# Longitudinal speed of sound, Young's modulus, transverse speed of sound and volume per atom in a set of crystals that contain silicon

What follows is a table of 18 crystals that contain silicon with their longitudinal speed of sound, Young's modulus, transverse speed of sound and volume per atom. None of the values is measured. All were calculated at the MACE-MPA-0 level using MACE 0.3.16.

```
crystal              longitudinal speed of sound (km/s)  Young's modulus (GPa)  transverse speed of sound (km/s)  volume per atom (Å³)
Si3GeO8 (C2/m)                                     10.4                 443.40                              6.26                  8.49
W3Si4Ge2 (Fmm2)                                     6.7                 419.06                              4.01                 14.06
VW2Si6 (C2/m)                                       7.7                 417.41                              4.56                 13.30
TiSi2GeO8 (Immm)                                    9.9                 395.48                              5.88                  9.06
WSiGe (Cm)                                          6.4                 388.65                              3.82                 14.39
TaMo2Si5Ge (Cm)                                     7.4                 369.36                              4.44                 14.07
Ti2MoSi4Ge2 (C222)                                  7.6                 289.92                              4.57                 14.50
ZrSiS (P4/nmm)                                      7.6                 263.08                              4.70                 16.81
ZrIr2MoSi2 (Pmn2_1)                                 5.6                 255.73                              2.91                 15.10
WMoSiC (P3m1)                                       5.7                 229.50                              2.84                 12.47
ZnSiO3 (R32)                                        7.8                 206.89                              3.90                  9.18
SiSn2C3 (Cmc2_1)                                    6.5                 191.58                              3.57                 14.24
NbWSi2 (Pmc2_1)                                     5.7                 191.15                              2.76                 14.85
Sc2Si2O7 (C2/m)                                     8.8                 186.10                              4.67                 11.87
TaNbSiC (R3m)                                       5.2                 143.30                              2.40                 14.27
Ta2SiC (Pmm2)                                       4.7                 142.48                              2.12                 14.49
Na2BeSiO4 (Pc)                                      7.6                 134.09                              4.42                 11.12
Ni7Si2Ge2 (P3m1)                                    5.5                 133.19                              2.53                 12.14
```

On the whole, crystals with a higher longitudinal speed of sound also have a higher transverse speed of sound, though the pattern is not without exceptions. ZnSiO3 does not fit this tendency: its longitudinal speed of sound is higher than that of TaMo2Si5Ge (7.8 km/s against 7.4 km/s), yet its transverse speed of sound is lower (3.90 km/s against 4.44 km/s). Likewise, when we compare VW2Si6 with ZrSiS, VW2Si6 has the higher longitudinal speed of sound of the two, at 7.7 km/s versus 7.6 km/s, whereas its transverse speed of sound, 4.56 km/s, is lower than that of ZrSiS, which is 4.70 km/s. The longitudinal speed of sound spans from 4.7 km/s for Ta2SiC up to 10.4 km/s for Si3GeO8.